**Crystals that contain antimony and their calculated density, effective hole mass, band gap and mean nearest-neighbour distance**

SIESTA calculations at the PBE+D3 level were carried out for 9 crystals that contain antimony, and the resulting density, effective hole mass, band gap and mean nearest-neighbour distance are tabulated below.

```
crystal      structure  density (g/cm³)  hole mass (mₑ)  band gap (eV)  mean nearest-neighbour distance (Å)
Al3SbAsP          Imm2              3.5            0.24          1.165                                 2.49
Sb4SeS3I4           Pm              5.2            0.73          1.315                                 2.78
Al3InSb2As2       Cmm2              4.4            0.16          0.564                                 2.58
Al4SbAsP2           Cm              3.2            0.25          0.814                                 2.43
Al2SbAs           P3m1              3.9            0.23          0.583                                 2.55
Al5SbAs4            Cm              3.8            0.38          1.191                                 2.50
BiSb3Te2Se4         Pm              6.3            0.14          0.316                                 2.90
Sb2SeSI2        Pmc2_1              5.3            0.60          1.218                                 2.80
Ag3SbO3            R3c              7.7            1.24          1.822                                 2.11
```

Of all entries, the effective hole mass is largest for Ag3SbO3 (1.24 mₑ) and smallest for BiSb3Te2Se4 (0.14 mₑ). Where the band gap is larger, the effective hole mass is, as a rule, larger too.

An exception is formed by Al3SbAsP and Al4SbAsP2: the band gap of Al3SbAsP (1.165 eV) is larger than that of Al4SbAsP2 (0.814 eV), yet its effective hole mass (0.24 mₑ) is smaller than that of Al4SbAsP2 (0.25 mₑ). For the 5 crystals that contain aluminium, the effective hole mass averages 0.25 mₑ, whereas the remaining crystals average 0.68 mₑ.